For each of 13 crystals of space group P3m1, the file records the lattice parameter a, estimated Vickers hardness and Poisson's ratio as calculated with PBEsol using GPAW.

| crystal | a (Å) | estimated Vickers hardness (GPa) | Poisson's ratio |
|---|---|---|---|
| SiGe | 3.922 | 8.38 | 0.2226 |
| Al3As2P | 3.970 | 6.23 | 0.2723 |
| Al4As3P | 3.974 | 5.92 | 0.2790 |
| Al3SbP2 | 4.022 | 5.77 | 0.2748 |
| AlGa5As6 | 4.024 | 6.27 | 0.2565 |
| Ga5InAs6 | 4.055 | 5.51 | 0.2659 |
| Si2Ge3Sn | 4.055 | 6.54 | 0.2393 |
| Ga2BSb3 | 4.107 | 5.65 | 0.2528 |
| Al2InAs3 | 4.111 | 5.20 | 0.2784 |
| In2AsP | 4.223 | 4.38 | 0.2969 |
| AlInSbP | 4.238 | 4.41 | 0.2899 |
| GaAlSb2 | 4.323 | 4.44 | 0.2681 |
| In3SbAsP | 4.347 | 3.71 | 0.3024 |

There is a broad tendency for a higher estimated Vickers hardness to go with a smaller lattice parameter a. One counter-example is Si2Ge3Sn, whose estimated Vickers hardness of 6.54 GPa is higher than the 5.92 GPa of Al4As3P. Even so, its lattice parameter a is larger, at 4.055 Å compared with 3.974 Å. Splitting the table, the 5 crystals that contain indium average 4.64 GPa in estimated Vickers hardness, and the remainder 6.15 GPa. Of the crystals listed, In3SbAsP has the lowest estimated Vickers hardness (3.71 GPa) and SiGe the highest (8.38 GPa).